## Films with (110) faces compared by density of states near the Fermi level and surface energy

The table covers 11 films with (110) faces. Each row gives density of states near the Fermi level and surface energy as calculated with PBEsol, using VASP.

| crystal | crystal structure | film | DOS within 0.2 eV of the Fermi level (states/eV per atom) | surface energy (J/m²) |
|---|---|---|---|---|
| RuOsB4(110) | Pmm2 | 4.9 Å | 0.39 | 2.45 |
| ZrTiSi4(110) | F222 | 4.3 Å | 0.44 | 2.01 |
| AlNi(110) | CsCl type | 10.1 Å | 0.49 | 1.83 |
| WO2(110) | P4_2/mnm | 14.0 Å | 0.32 | 1.75 |
| NiCuSi(110) | half-Heusler | 5.7 Å | 0.58 | 1.64 |
| ScZn(110) | CsCl type | 9.3 Å | 1.30 | 1.49 |
| Ti2NbN3(110) | I4/mmm | 6.4 Å | 0.47 | 1.47 |
| AgAu5(110) | C2/m | 8.2 Å | 0.31 | 1.28 |
| YCu(110) | CsCl type | 14.5 Å | 0.75 | 1.20 |
| YAg(110) | CsCl type | 10.1 Å | 0.84 | 1.12 |
| GdC2(110) | I4/mmm | 10.4 Å | 0.40 | 0.75 |

Of all the crystals here, RuOsB4(110) comes out with the highest surface energy (2.45 J/m²), while GdC2(110) has the lowest (0.75 J/m²). The surface energy tells you little about the density of states near the Fermi level here. The two show no clear link in this table. Compare ScZn(110) and Ti2NbN3(110). Their surface energy is nearly equal, 1.49 J/m² against 1.47 J/m², yet the density of states near the Fermi level is 1.30 states/eV per atom for the one and 0.47 states/eV per atom for the other.